The table contains 10 crystals that contain chromium. For each crystal it shows the maximum atomic spin moment and density, calculated with PBEsol in the unnamed plane-wave code.

```
crystal             max. spin moment of an atom (μB)  density (g/cm³)
CrPt4 (I4/m)                                   1.469           19.228
CrPd4 (I4/m)                                   2.891           11.100
Cr3RuAs4 (P2/m)                                2.453            7.462
CeCrAsS (P4/nmm)                               2.699            6.512
CrReSe6 (P4/m)                                 0.270            6.427
MgCr4CdSe8 (F-43m)                             2.800            5.381
Nb3CrS6 (P6_322)                               2.457            5.175
Y2MnCrO6 (P-6m2)                               3.063            5.165
NbCrO4 (Pmn2_1)                                2.176            4.997
Na4Cr4As3P (Pmm2)                              2.057            4.173
```

Of all crystals in the table, Y2MnCrO6 has the largest maximum atomic spin moment and CrReSe6 the smallest. There is no clear trend linking the maximum atomic spin moment to the density in this set of crystals.